The following 8 crystals of space group P2_1/c that contain bromine were calculated with PBEsol in VASP 6.6.1, and the table gives their density and band gap.

```
crystal  density (g/cm³)  band gap (eV)
InCuBr3            5.642          0.000
CrInBr3            4.952          0.208
InAgBr4            5.278          0.682
RbTlBr4            4.628          0.946
RbAuBr4            5.023          1.459
K2SnBr6            3.837          1.713
RbInBr4            4.208          1.866
RbAlBr4            3.904          2.690
```

Crystals with a higher density tend to have a smaller band gap, though not in every case. InAgBr4 and CrInBr3 do not follow this tendency. InAgBr4 has the higher density (5.278 g/cm³ against 4.952 g/cm³), but its band gap (0.682 eV) is larger than that of CrInBr3 (0.208 eV). For the 4 crystals in the table that contain indium, the density averages 5.020 g/cm³. The remaining crystals average 4.348 g/cm³.